We calculated the effective electron mass and density of 10 crystals that contain nitrogen with GFN1-xTB, using tblite. The table shows the results.

```
crystal           electron mass (mₑ)  density (g/cm³)
Si2SnN4 (Imma)                   0.2             5.67
Si5PbN8 (R-3m)                   0.3             5.59
Si4GePbN8 (R3m)                  0.5             5.98
Si2PbN4 (P2_1/m)                 0.6             5.52
Si5PbN8 (I-4)                    0.9             4.80
Si2GeN4 (P2_1/m)                 1.0             3.71
Si3N4 (Fd-3m)                    1.1             3.69
HfSi4GeN8 (I-4)                  1.2             4.99
AlB3N4 (P-4m2)                   1.9             3.34
TiSi4GeN8 (I-4)                  4.1             3.84
```

The density ranges from 3.34 g/cm³ for AlB3N4 to 5.98 g/cm³ for Si4GePbN8. As a tendency, the effective electron mass decreases as the density increases, so crystals with a higher density mostly show a smaller effective electron mass. HfSi4GeN8 and Si2GeN4 break the pattern. The density is 4.99 g/cm³ for HfSi4GeN8 and 3.71 g/cm³ for Si2GeN4, yet the effective electron mass of HfSi4GeN8, 1.2 mₑ, is larger than the 1.0 mₑ of Si2GeN4. Grouping the crystals shows that the 4 which contain lead reach a mean density of 5.47 g/cm³, against 4.21 g/cm³ for the others.

The results say nothing about whether each crystal can be made. Some of them have been described only on paper.